We computed the gap between filled and empty levels and maximum atomic spin moment of 9 point defects in crystals that contain phosphorus at the PBEsol level in SIESTA 5.4.2, and the table gathers the values. We used structures that had previously been relaxed with r2SCAN.

| crystal | crystal structure | defect | gap between filled and empty levels (eV) | max. spin moment of an atom (μB) |
|---|---|---|---|---|
| MgSnP2S6 | – | Si-doped, sheet, cell of 30 atoms | 0.00 | 0.06 |
| Al4As3P | P-43m | P vacancy, cell of 31 atoms | 0.00 | 0.13 |
| Al3SbAsP | P3m1 | Sb vacancy, cell of 23 atoms | 0.00 | 0.21 |
| NaPSe2 | C2/m | P-on-Se antisite (4-fold site), cell of 32 atoms | 0.22 | 0.29 |
| BPO4 | I-4 | Sn-doped, cell of 48 atoms | 0.27 | 0.37 |
| Ga4P3N | P-4m2 | P interstitial, cell of 33 atoms | 0.07 | 0.42 |
| Sr3P2O8 | R-3m | 12.5% F | 0.74 | 0.47 |
| K2BaMgP2O8 | P-3m1 | Sn-doped, cell of 42 atoms | 0.35 | 0.54 |
| MoPO5 | P4/n | O vacancy (1-fold site), cell of 27 atoms | 0.26 | 2.09 |

Crystals with a larger gap between filled and empty levels mostly show a larger maximum atomic spin moment too, although not every pair need follow this. Sr3P2O8 with 12.5% F and the O vacancy in MoPO5 run against this pattern. Sr3P2O8 with 12.5% F has the larger gap between filled and empty levels (0.74 eV vs. 0.26 eV), and still its maximum atomic spin moment, 0.47 μB, is smaller than the 2.09 μB found for the O vacancy in MoPO5. The 4 crystals that contain oxygen have a mean gap between filled and empty levels of 0.41 eV, compared with 0.06 eV for the rest.